### Computed lattice parameter c and volume per atom for crystals with the rutile structure

Listed below are the lattice parameter c and volume per atom of 12 crystals with the rutile structure, as calculated with MACE-MPA-0 in MACE.

\begin{tabular}{lrr}
\hline
crystal & c (Å) & volume per atom (Å³) \\
\hline
CaI2 & 4.687 & 44.0 \\
CaBr2 & 4.386 & 34.7 \\
OsS2 & 3.657 & 17.3 \\
CaF2 & 3.597 & 16.6 \\
Zr2N & 3.297 & 16.3 \\
ZrO2 & 3.295 & 13.3 \\
VS2 & 3.227 & 17.2 \\
HfO2 & 3.225 & 12.7 \\
RhO2 & 3.123 & 10.9 \\
RuO2 & 3.109 & 11.0 \\
VO2 & 3.025 & 10.3 \\
TiO2 & 2.967 & 10.7 \\
\hline
\end{tabular}

Sorting by volume per atom brings out a trend: the lattice parameter c is mostly larger where the volume per atom is larger, even if not in every case. Against this tendency, VS2 has a larger volume per atom than Zr2N (17.2 Å³ against 16.3 Å³) but a smaller lattice parameter c (3.227 Å against 3.297 Å). Of all entries, CaI2 has the largest volume per atom (44.0 Å³) and VO2 the smallest (10.3 Å³). The volume per atom shows no steady trend down the group: TiO2 10.7 Å³, ZrO2 13.3 Å³, HfO2 12.7 Å³. Averaged over the 3 crystals that contain calcium, the volume per atom is 31.8 Å³, against 13.3 Å³ for the rest.